We computed the minimum direct gap and mean nearest-neighbour distance of 14 sheets that contain antimony with optB88-vdW in CP2K. The values are listed below.

| crystal | form | minimum direct gap (eV) | mean nearest-neighbour distance (Å) |
|---|---|---|---|
| Sb2Se3 | parallel, Se over Sb | 0.49 | 2.882 |
| Sb2As2Te5S | single layer | 0.53 | 2.838 |
| In2Sb2Te5S | single layer | 0.58 | 2.866 |
| GeBiSbTe4 | single layer | 0.58 | 3.046 |
| Sb2Te3 | single layer | 0.86 | 3.094 |
| SbAsTe2Se | single layer | 0.93 | 2.940 |
| BiSb3Te6 | single layer | 1.02 | 3.076 |
| BiSb3Se6 | single layer | 1.04 | 2.856 |
| Bi5SbSe9 | single layer | 1.05 | 2.913 |
| Bi2Sb2Te5S | single layer | 1.11 | 2.991 |
| BiSbTeSe2 | single layer | 1.16 | 2.960 |
| Bi5SbS9 | single layer | 1.16 | 2.779 |
| BiSb3S6 | single layer | 1.29 | 2.680 |
| BiSbBr6 | 3 layers | 2.41 | 2.883 |

For these crystals, the minimum direct gap and the mean nearest-neighbour distance appear to vary independently of each other.